Calculated effective hole mass, effective electron mass and band gap for crystals that contain gallium

The table lists effective hole mass, effective electron mass and band gap for 12 crystals that contain gallium, calculated with PBE in CP2K 2026.2. The mean atomic mass in the table comes from the formula of each crystal rather than from the calculations.

| crystal | structure | hole mass (mₑ) | mean atomic mass (u) | electron mass (mₑ) | band gap (eV) |
|---|---|---|---|---|---|
| Sc2Al3GaN6 | Cm | 0.37 | 27 | 0.33 | 1.37 |
| GaCuSiO4 | Cc | 3.35 | 32 | 1.49 | 0.74 |
| AlGaBP3 | C222_1 | 0.31 | 33 | 0.35 | 1.25 |
| Al4GaIn2N7 | Imm2 | 0.55 | 36 | 0.20 | 1.28 |
| Sc5Ga2InN8 | P1 | 0.53 | 37 | 0.30 | 1.44 |
| YSc2GaN4 | P2/m | 0.35 | 38 | 0.24 | 0.55 |
| YGa2N3 | P2_1/m | 0.86 | 45 | 0.23 | 1.05 |
| Ga5InN6 | Cm | 0.35 | 46 | 0.12 | 1.08 |
| AlGa2In3N6 | P1 | 0.29 | 50 | 0.10 | 0.78 |
| Al3Ga3As4P2 | Pmn2_1 | 0.18 | 54 | 0.09 | 1.29 |
| Al5Ga3As7P | Cm | 0.18 | 56 | 0.08 | 1.20 |
| LuGaAg2O4 | P1 | 2.14 | 66 | 0.36 | 1.06 |

Among the 6 crystals that contain aluminium, the effective hole mass averages 0.31 mₑ. For the remaining crystals, the average is 1.26 mₑ. As a rule, though not without exceptions, the effective hole mass is larger for crystals whose effective electron mass is larger. The tendency does not hold for AlGaBP3 and Al4GaIn2N7. Although the effective electron mass of AlGaBP3 is larger (0.35 mₑ compared with 0.20 mₑ), its effective hole mass of 0.31 mₑ is smaller than the 0.55 mₑ of Al4GaIn2N7.